The table gives calculated electron affinity and ionisation energy for 10 films that contain selenium. The calculations were done in CP2K 2026.2 at the PBE level. Before these calculations, the crystal structures had been relaxed with PBEsol.

| crystal | crystal structure | film | electron affinity (eV) | ionisation energy (eV) |
|---|---|---|---|---|
| Cd5Se2S3(11-20) | R3m | 4.2 Å | 3.77 | 5.9 |
| CdPbSe2(100) | Pmn2_1 | 4.0 Å | 4.12 | 5.1 |
| Sb4Te3Se3(010) | C2/m | 6.2 Å | 4.75 | 4.8 |
| OsSe2(001) | Pa-3 | 11.9 Å | 4.60 | 4.7 |
| Bi2Sb2Te5Se(010) | Cm | 4.3 Å | 3.53 | 4.7 |
| GeSnTeSe(010) | Cm | 10.4 Å | 3.99 | 4.5 |
| Pb3Te2Se(10-10) | P-3m1 | 15.5 Å | 3.88 | 4.4 |
| Pb5Te4Se(110) | I4/mmm | 12.8 Å | 3.42 | 4.2 |
| NaCrSe2(11-20) | R-3m | 7.4 Å | 4.06 | 4.2 |
| Pb6SeS5(100) | C2/m | 18.9 Å | 4.00 | 4.0 |

In this table we could not see any clear relation between the ionisation energy and the electron affinity.